We calculated the band gap and effective electron mass of 8 crystals that contain nitrogen with GLLB-SC, using GPAW 26.7.0, and collected the results in this table. The structures used here come from an earlier relaxation with r2SCAN. The mean atomic mass column comes straight from the chemical formula, not from the calculations.

```
crystal          band gap (eV)  mean atomic mass (u)  electron mass (mₑ)
CaSnN2 (R-3m)            1.405                  46.7               0.339
GaBN2 (P3m1)             4.549                  27.1               0.468
NaTaN2 (R-3m)            2.616                  58.0               0.710
Zr3Si3N8 (C2)            3.354                  33.6               0.772
Sn3N4 (I-43d)            1.133                  58.9               0.116
Si11GeN16 (P1)           6.859                  21.6               0.517
Y2Al3BN6 (Cm)            3.878                  29.5               0.486
SrCa2N2 (P-3m1)          3.626                  39.2               0.305
```

The largest band gap in the table belongs to Si11GeN16, at 6.859 eV, and the smallest band gap belongs to Sn3N4, at 1.133 eV. The band gap and the mean atomic mass mostly move in opposite directions, so a larger band gap usually means a lower mean atomic mass. NaTaN2 doesn't follow this tendency: its band gap is larger than that of CaSnN2 (2.616 eV against 1.405 eV), yet its mean atomic mass is higher (58.0 u against 46.7 u).